The table below collects the change in volume per atom and density of states near the Fermi level of 11 point defects in crystals that contain zirconium, all of which were calculated with optB88-vdW in CP2K.

```
crystal      crystal structure                                                               defect  change in volume (%)  DOS within 0.4 eV of the Fermi level (states/eV per atom)
ZrHf2CN2                  I4mm                                                               10% Ti                 -0.81                                                      0.254
Zr2Hf3N5                  C2/m                                                                20% O                  0.22                                                      0.334
Zr2Hf3Te5S5               P3m1                                                               25% Sc                 -0.34                                                      0.241
ZrTiSi4                   F222                                                                25% W                 -1.05                                                      0.305
Zr2HfN3                   Immm                                                              6.67% O                  0.11                                                      0.335
Zr5HfN6                  P-6m2                                                              16.7% C                  1.34                                                      0.271
Zr3Hf2N5                  R-3m                                                                20% O                  0.13                                                      0.345
ZrSnSe2S2                 P2/m                                                              12.5% P                 -0.24                                                      0.239
ZrInFeCo                 F-43m                                                               25% Ta                 -1.53                                                      0.748
ZrTiSe4                   P2/m  La-doped, +2.4% biaxial strain in the (100) plane, cell of 24 atoms                  0.43                                                      0.229
Zr2CN                     R-3m                                                              14.3% B                  0.83                                                      0.257
```

The change in volume per atom offers little guidance as to the density of states near the Fermi level here, since the two show no clear connection across the table. Of all the crystals listed, ZrInFeCo with 25% Ta shows the highest density of states near the Fermi level (0.748 states/eV per atom), while the lowest density of states near the Fermi level belongs to La-doped ZrTiSe4 (0.229 states/eV per atom).